This data set lists the density, longitudinal speed of sound and lattice parameter a of 8 crystals with the rock-salt structure. All values were calculated with PET-OMAD-S in UPET 0.3.1.

| crystal | density (g/cm³) | longitudinal speed of sound (km/s) | a (Å) |
|---|---|---|---|
| KH | 1.512 | 4.338 | 5.61 |
| NiS | 6.002 | 5.990 | 4.65 |
| YN | 5.973 | 7.301 | 4.85 |
| TiN | 5.536 | 9.546 | 4.20 |
| CsH | 3.638 | 2.234 | 6.25 |
| ScS | 3.756 | 6.976 | 5.14 |
| YBi | 8.159 | 3.542 | 6.24 |
| NaF | 2.778 | 5.621 | 4.65 |

On the whole, lattice parameter a and longitudinal speed of sound move in opposite directions: where the lattice parameter a is larger, the longitudinal speed of sound tends to be lower. ScS and NaF go against this tendency. The lattice parameter a of ScS is larger (5.14 Å compared with 4.65 Å), but its longitudinal speed of sound, at 6.976 km/s, is higher than the 5.621 km/s of NaF. At 9.546 km/s, the longitudinal speed of sound of TiN is the highest in the table, whereas that of CsH, at 2.234 km/s, is the lowest.